Ionisation energy, band gap and electron affinity for films that contain aluminium

I calculated the ionisation energy, band gap and electron affinity of 14 films that contain aluminium with HSEsol, using VASP 6.6.1, and put the results in the table below. The structures were relaxed beforehand with PBE, not with the method used for these values.

| crystal | crystal structure | film | ionisation energy (eV) | band gap (eV) | electron affinity (eV) |
|---|---|---|---|---|---|
| AlGa2As3(100) | I-4m2 | 6.1 Å | 5.6 | 0.9 | 4.71 |
| Al3As2P(11-20) | P3m1 | 6.0 Å | 5.9 | 1.0 | 4.98 |
| Al2SbAs(100) | P-4m2 | 19.1 Å | 5.4 | 1.3 | 4.13 |
| AlGa2Sb3(100) | Imm2 | 8.8 Å | 5.1 | 1.3 | 3.79 |
| Al3InSb2P2(010) | Cm | 10.6 Å | 5.6 | 1.4 | 4.21 |
| AlIn2As3(11-20) | P3m1 | 8.5 Å | 5.6 | 1.7 | 3.87 |
| Al2PN(11-20) | P3m1 | 5.2 Å | 5.9 | 2.2 | 3.71 |
| YScAlInN4(010) | Cm | 8.8 Å | 4.8 | 2.2 | 2.59 |
| Al2AsP(11-20) | P3m1 | 11.9 Å | 6.0 | 2.3 | 3.71 |
| AlIn2AsP2(11-20) | P3m1 | 4.2 Å | 6.0 | 2.6 | 3.41 |
| AlAs(110) | zinc blende | 4.1 Å | 6.2 | 2.6 | 3.53 |
| Al2S3(10-11) | R-3c | 5.0 Å | 7.0 | 3.0 | 4.00 |
| AlN(10-10) | wurtzite | 5.4 Å | 6.6 | 3.7 | 2.88 |
| Al2O3(100) | C2/m | 5.8 Å | 8.3 | 5.9 | 2.45 |

In general, the band gap and the ionisation energy go up together here. Where the band gap is larger, the ionisation energy tends to be higher too. One case that doesn't fit is YScAlInN4(010) compared with Al3As2P(11-20). The band gap of YScAlInN4(010) is 2.2 eV and that of Al3As2P(11-20) is 1.0 eV, but the ionisation energy of YScAlInN4(010) (4.8 eV) is lower than the 5.9 eV of Al3As2P(11-20). The band gap ranges from 0.9 eV for AlGa2As3(100) up to 5.9 eV for Al2O3(100).